Below are 9 crystals of space group I-4m2. The columns give their elastic constant C12, Young's modulus, formation energy and elastic constant C11. These values come from PET-OMAD-S calculations in UPET.

```
crystal     C12 (GPa)  Young's modulus (GPa)  formation energy (eV/atom)  C11 (GPa)
AlIn2Sb2P        22.7                  63.62                       -0.11       89.5
AlIn2Bi2P        23.0                  51.23                        0.03       73.8
Ga5SbAs2P2       26.2                  92.72                       -0.28      122.1
Al5AsP4          35.0                 105.37                       -0.54      143.0
TiMoC           127.0                 212.46                       -0.44      415.8
AlIn2As2N        35.6                  93.93                       -0.09      140.3
GeSn3C2          61.2                 118.47                        0.67      145.3
AlIn2As2P        27.7                  75.63                       -0.27      108.4
Ge4SnC           55.9                  83.39                        0.45      118.3
```

Crystals with a higher elastic constant C12 mostly have a higher Young's modulus as well. This is a tendency, not a strict rule. An exception: Ge4SnC has an elastic constant C12 of 55.9 GPa, above the 35.0 GPa of Al5AsP4. Its Young's modulus, 83.39 GPa, is lower than the 105.37 GPa of Al5AsP4. Of all crystals here, TiMoC has the highest elastic constant C12. Its value is 127.0 GPa. The lowest elastic constant C12 is that of AlIn2Sb2P, at 22.7 GPa.